**Computed change in volume per atom, gap between filled and empty levels and distance to the site's neighbours for point defects in crystals that contain oxygen**

The table lists the change in volume per atom, gap between filled and empty levels and distance to the site's neighbours of 11 point defects in crystals that contain oxygen. All values come from calculations with HSE06 in the unnamed code.

\begin{tabular}{lrrrrr}
\hline
crystal & crystal structure & defect & change in volume (\%) & gap between filled and empty levels (eV) & mean distance to neighbours (Å) \\
\hline
Ta2O5 & Pmmn & 25\% V & -3.2 & 3.1 & 1.93 \\
SnO2 & Pbcn & 12.5\% Mn & -3.1 & 3.4 & 1.93 \\
ScNbO4 & P2/c & 25\% V & -2.2 & 4.1 & 1.91 \\
Nb2O5 & C2/c & 12.5\% V & -1.5 & 3.8 & 1.92 \\
WO3 & P6/mmm & Te-doped, cell of 24 atoms & -0.7 & 1.8 & 1.90 \\
MgWO4 & P2/c & 25\% Cu & 0.1 & 3.1 & 2.10 \\
In2O3 & R-3c & 25\% Au & 0.8 & 1.5 & 2.21 \\
Al2O3 & R-3c & Cr-doped, cell of 40 atoms & 0.9 & 5.9 & 1.96 \\
Bi2SeO2 & I4/mmm & Pd-doped, cell of 25 atoms & 4.5 & 0.0 & 2.51 \\
TiO2 & I4\_1/amd & Gd-doped, cell of 30 atoms & 5.7 & 0.6 & 2.22 \\
NiO & R-3m & Pb-doped, cell of 28 atoms & 6.3 & 2.9 & 2.36 \\
\hline
\end{tabular}

A larger change in volume per atom generally goes along with a larger distance to the site's neighbours in this table, although the trend is not strict. Te-doped WO3 runs against this trend. Its change in volume per atom is larger than that of Ta2O5 with 25% V (−0.7 % against −3.2 %), yet its distance to the site's neighbours is smaller (1.90 Å against 1.93 Å). Of all entries, Pd-doped Bi2SeO2 has the largest distance to the site's neighbours (2.51 Å) and Te-doped WO3 the smallest distance to the site's neighbours (1.90 Å).